## Band gaps computed for a set of crystals that contain zirconium

The table lists band gaps for 8 crystals that contain zirconium, calculated with HSE06 in the unnamed plane-wave code. The calculations start from structures that had previously been relaxed with r2SCAN. The mean atomic mass depends only on the formula of a crystal and is therefore not part of the calculated results.

| crystal | structure | mean atomic mass (u) | band gap (eV) |
|---|---|---|---|
| ZrTiPb2O6 | Fm-3m | 64.95 | 3.6 |
| Zr2Pb3O7 | I4/mmm | 76.34 | 3.1 |
| ZrTaAlC | P-6m2 | 77.79 | 0.0 |
| Zr6GeBi2 | P-62m | 115.33 | 0.0 |
| BaZrN2 | P4/nmm | 64.14 | 2.1 |
| Zr2Ta2VN5 | P-6m2 | 66.53 | 0.0 |
| Zr2TaGe2 | P4/mbm | 101.73 | 0.0 |
| ZrTiO4 | I4_1md | 33.85 | 3.9 |

For Zr2Pb3O7 and ZrTaAlC, the mean atomic mass is nearly equal (76.34 u against 77.79 u), whereas the band gap differs markedly (3.1 eV against 0.0 eV). In most pairs of crystals, the one with the higher mean atomic mass has the smaller band gap.

The comparison of ZrTiPb2O6 with BaZrN2 runs against the tendency: the mean atomic mass of ZrTiPb2O6 is higher (64.95 u against 64.14 u), whereas its band gap is larger (3.6 eV against 2.1 eV). Of the crystals in the table, 3 contain oxygen. Their mean band gap is 3.5 eV, against 0.4 eV for the others.